### Crystals of space group I4mm: densities of states near the Fermi level

This section reports densities of states near the Fermi level of 12 crystals of space group I4mm, computed with PBE in CP2K. All calculations used geometries relaxed beforehand with PBEsol. Mean atomic masses follow from the formula of each crystal and are not results of the calculations.

\begin{tabular}{lrr}
\hline
crystal & DOS within 0.2 eV of the Fermi level (states/eV per atom) & mean atomic mass (u) \\
\hline
Ta2NbSiC2 & 0.28 & 84.5 \\
Nb2VCN2 & 0.70 & 46.1 \\
MoSiGe & 0.12 & 65.6 \\
CrAlMo & 0.87 & 58.3 \\
ZrHfZn & 0.89 & 111.7 \\
MnFeCo & 1.06 & 56.6 \\
VCoNiSi6 & 0.30 & 37.5 \\
HfTiNbN3 & 0.36 & 60.2 \\
CaCO & 0.46 & 22.7 \\
CdRhGe3 & 0.35 & 86.6 \\
VWO5 & 0.32 & 45.0 \\
HfTaNbC3 & 0.31 & 81.4 \\
\hline
\end{tabular}

Within this set, the density of states near the Fermi level does not follow the mean atomic mass in any evident way. The highest density of states near the Fermi level in the table belongs to MnFeCo (1.06 states/eV per atom), the lowest to MoSiGe (0.12 states/eV per atom). For the 3 crystals in the table that contain silicon, the density of states near the Fermi level averages 0.23 states/eV per atom. The remaining crystals average 0.59 states/eV per atom.

Not all of these crystals are known to be obtainable, and calculations of this kind cannot settle this. Some exist only on paper.